Densities of states near the Fermi level, crystals of space group P4/mmm

Calculated with revPBE in GPAW: densities of states near the Fermi level for 13 crystals of space group P4/mmm. Geometries come from an earlier relaxation with PBE. The mean atomic mass is fixed by the formula and is not a result of the runs.

```json
[
  {"crystal": "Al4NiCu", "mean atomic mass (u)": 38.4, "DOS within 0.2 eV of the Fermi level (states/eV per atom)": 0.36},
  {"crystal": "Al4CoCu", "mean atomic mass (u)": 38.4, "DOS within 0.2 eV of the Fermi level (states/eV per atom)": 0.50},
  {"crystal": "Al2Cu", "mean atomic mass (u)": 39.2, "DOS within 0.2 eV of the Fermi level (states/eV per atom)": 0.30},
  {"crystal": "Al4CuRh", "mean atomic mass (u)": 45.7, "DOS within 0.2 eV of the Fermi level (states/eV per atom)": 0.46},
  {"crystal": "BaCaCd2O4", "mean atomic mass (u)": 58.3, "DOS within 0.2 eV of the Fermi level (states/eV per atom)": 0.10},
  {"crystal": "TiAlBi2O6", "mean atomic mass (u)": 58.9, "DOS within 0.2 eV of the Fermi level (states/eV per atom)": 0.29},
  {"crystal": "ZnFe2Co", "mean atomic mass (u)": 59.0, "DOS within 0.2 eV of the Fermi level (states/eV per atom)": 0.54},
  {"crystal": "Al4CuIr", "mean atomic mass (u)": 60.6, "DOS within 0.2 eV of the Fermi level (states/eV per atom)": 0.41},
  {"crystal": "Ba2TaRuO6", "mean atomic mass (u)": 65.3, "DOS within 0.2 eV of the Fermi level (states/eV per atom)": 0.29},
  {"crystal": "ZrHfN2", "mean atomic mass (u)": 74.4, "DOS within 0.2 eV of the Fermi level (states/eV per atom)": 0.32},
  {"crystal": "Cs2AlCuBr6", "mean atomic mass (u)": 83.6, "DOS within 0.2 eV of the Fermi level (states/eV per atom)": 0.12},
  {"crystal": "CuRu2", "mean atomic mass (u)": 88.6, "DOS within 0.2 eV of the Fermi level (states/eV per atom)": 1.53},
  {"crystal": "TaPb2BiO6", "mean atomic mass (u)": 90.0, "DOS within 0.2 eV of the Fermi level (states/eV per atom)": 0.16}
]
```

The highest density of states near the Fermi level belongs to CuRu2 (1.53 states/eV per atom), the lowest density of states near the Fermi level to BaCaCd2O4 (0.10 states/eV per atom). No clear relation between density of states near the Fermi level and mean atomic mass shows in this table.